The table summarizes PBE results from GPAW for the mean nearest-neighbour distances of 18 crystals that contain iron. Unlike the other columns, the mean atomic mass comes from the formula alone rather than from the calculations.

| crystal | structure | mean atomic mass (u) | mean nearest-neighbour distance (Å) |
|---|---|---|---|
| Fe3PO7 | R3m | 28.2 | 1.76 |
| Fe2CuAuBi2 | P-4m2 | 131.7 | 2.73 |
| Fe2P | P4/nmm | 47.6 | 2.21 |
| FeS | Pnma | 44.0 | 2.23 |
| BaSrFeH6 | F-43m | 31.9 | 1.88 |
| Fe2Ni | P-3m1 | 56.8 | 2.46 |
| FeF3 | R-3c | 28.2 | 1.97 |
| FeCo3Te8 | R-3 | 104.5 | 2.58 |
| FeCoNi2 | Pmm2 | 58.0 | 2.49 |
| FeNi | P4mm | 57.3 | 2.51 |
| Fe7Co | Im-3m | 56.2 | 2.47 |
| CeFeCoP2 | I-4m2 | 63.4 | 2.38 |
| Fe2As | P-62m | 62.2 | 2.38 |
| TaFeN2 | P-6m2 | 66.2 | 2.17 |
| Fe3Mo3GeSn | Pm | 80.8 | 2.60 |
| TiFeH2 | Cmmm | 26.4 | 1.85 |
| Sc3InFe2S8 | R-3m | 44.1 | 2.41 |
| Fe5CoSe6 | P-3m1 | 67.7 | 2.49 |

Among these crystals, Fe2CuAuBi2 has the largest mean nearest-neighbour distance at 2.73 Å, while Fe3PO7 has the smallest at 1.76 Å. The mean nearest-neighbour distance and the mean atomic mass tend to rise together, with a larger mean nearest-neighbour distance generally accompanied by a higher mean atomic mass. Fe7Co does not fit this tendency: its mean nearest-neighbour distance is larger than that of TaFeN2 (2.47 Å against 2.17 Å), yet its mean atomic mass is lower (56.2 u against 66.2 u).